Calculated values of lattice parameter c and Fermi velocity for crystals of the NiAs type that contain tellurium

For 7 crystals of the NiAs type that contain tellurium, we calculated the lattice parameter c and Fermi velocity with PBE, using GPAW 26.7.0. The results are given below.

```
crystal   c (Å)  mean Fermi velocity (×10⁵ m/s)
LuTe     7.7370                           3.940
TiTe     7.2756                           2.050
ZnTe     6.6823                           5.050
BeTe     6.0232                           5.624
RhTe     5.7104                           4.960
CoTe     5.2870                           3.614
FeTe     5.0655                           2.770
```

Ordering the crystals by Fermi velocity does not produce a recognizable trend in the lattice parameter c.